Maximum atomic spin moment and gap between filled and empty levels of point defects in crystals that contain germanium

For 6 point defects in crystals that contain germanium, the table gives maximum atomic spin moment and gap between filled and empty levels. The values come from WC calculations run in GPAW 26.7.0. Geometries come from a prior relaxation with PBEsol.

| crystal | crystal structure | defect | max. spin moment of an atom (μB) | gap between filled and empty levels (eV) |
|---|---|---|---|---|
| ZrHfTiGeO8 | I-4 | Li interstitial, cell of 25 atoms | 0.3 | 0.000 |
| Si3Ge3N8 | R3 | O-doped, cell of 28 atoms | 0.2 | 0.000 |
| Mg2GeSnN4 | Pc | 25% Cu | 0.5 | 0.000 |
| Ge3N4 | P6_3/m | C-doped, cell of 28 atoms | 0.3 | 0.554 |
| SiGeO4 | C222_1 | Ga-doped, cell of 24 atoms | 0.1 | 0.000 |
| Si2GeN4 | Cc | N vacancy (site 4 of 4), cell of 27 atoms | 0.2 | 0.169 |

Maximum atomic spin moment ranges from 0.1 μB for Ga-doped SiGeO4 up to 0.5 μB for Mg2GeSnN4 with 25% Cu. Sorting the table by gap between filled and empty levels leaves the maximum atomic spin moment without any clear pattern. The mean maximum atomic spin moment is 0.2 μB among the 3 crystals that contain silicon and 0.4 μB among the others.